Calculations with PET-MAD-S 1.6 in UPET gave the formation energy and shear modulus of 18 crystals of space group R3m that contain carbon. These values are collected in the table.

```
crystal    formation energy (eV/atom)  shear modulus (GPa)
GePb5C2                         0.795                  6.7
SiSn3C                          0.590                 12.7
ZrGeSn3C3                       0.557                 40.3
VInC2                           0.536                 44.6
TiVC                           −0.662                 49.9
ZrHf2AsC                       −0.787                 63.1
TiWC                           −0.507                 71.9
Si5Ge2C3                        0.248                 78.2
TiAlWC                         −0.460                 93.0
SiSnC3                          0.731                102.3
TiWMoC2                        −0.319                104.8
WMoC                           −0.074                106.2
Hf2Mo2C3N                      −0.721                127.3
NbSi4C5                        −0.185                131.1
HfTa2WC4                       −0.620                149.2
HfTi3CN3                       −1.757                155.2
Zr2Hf2C3N                      −1.358                160.2
HfTi4CN4                       −1.808                164.0
```

For GePb5C2, the formation energy is 0.795 eV/atom. No other crystal here reaches that. At the other end stands HfTi4CN4, with −1.808 eV/atom. Crystals with a higher shear modulus mostly have a lower formation energy.

NbSi4C5 is an exception. Its shear modulus is higher than that of ZrHf2AsC, 131.1 GPa against 63.1 GPa. Yet its formation energy is higher, −0.185 eV/atom against −0.787 eV/atom. Averaged over the 4 crystals that contain nitrogen, the formation energy is −1.411 eV/atom. Averaged over the others, it is −0.011 eV/atom.